# Calculated change in volume per atom and maximum atomic spin moment of iron-doped crystals

For each of 10 iron-doped crystals, the table shows the change in volume per atom and maximum atomic spin moment. These are calculated values (r2SCAN, the unnamed code).

| crystal | crystal structure | defect | change in volume (%) | max. spin moment of an atom (μB) |
|---|---|---|---|---|
| MnPd | CsCl type | Fe-doped, cell of 32 atoms | −0.451 | 4.297 |
| Bi2SeO2 | I4/mmm | Fe-doped, cell of 25 atoms | −1.900 | 3.847 |
| Li4Co3OF8 | Cm | Fe-doped, cell of 48 atoms | 0.176 | 3.532 |
| AlGaIn2As2P2 | Fmm2 | Fe-doped, cell of 32 atoms | −0.196 | 3.502 |
| CdS | wurtzite | Fe-doped, cell of 36 atoms | −1.371 | 3.446 |
| MgZn6Te2Se5 | R3m | Fe-doped, cell of 42 atoms | −0.023 | 3.373 |
| HfSiO4 | I4_1/amd | Fe-doped, cell of 48 atoms | 1.120 | 3.055 |
| Co5Ni4 | I4/mmm | Fe-doped, cell of 27 atoms | 0.413 | 2.996 |
| Y2Si2O7 | P2_1/m | Fe-doped, cell of 44 atoms | 0.420 | 2.958 |
| AlNi | R-3m | Fe-doped, +1.6% biaxial strain in the (0001) plane, cell of 32 atoms | 0.355 | 2.383 |

The change in volume per atom is largest for Fe-doped HfSiO4 (1.120 %) and smallest for Fe-doped Bi2SeO2 (−1.900 %). On the whole, the change in volume per atom drops as the maximum atomic spin moment rises, though not in every case. The tendency does not hold for Fe-doped HfSiO4 and Fe-doped AlNi. With 3.055 μB, Fe-doped HfSiO4 has a larger maximum atomic spin moment than Fe-doped AlNi (2.383 μB), while its change in volume per atom, 1.120 %, is larger than that of Fe-doped AlNi (0.355 %).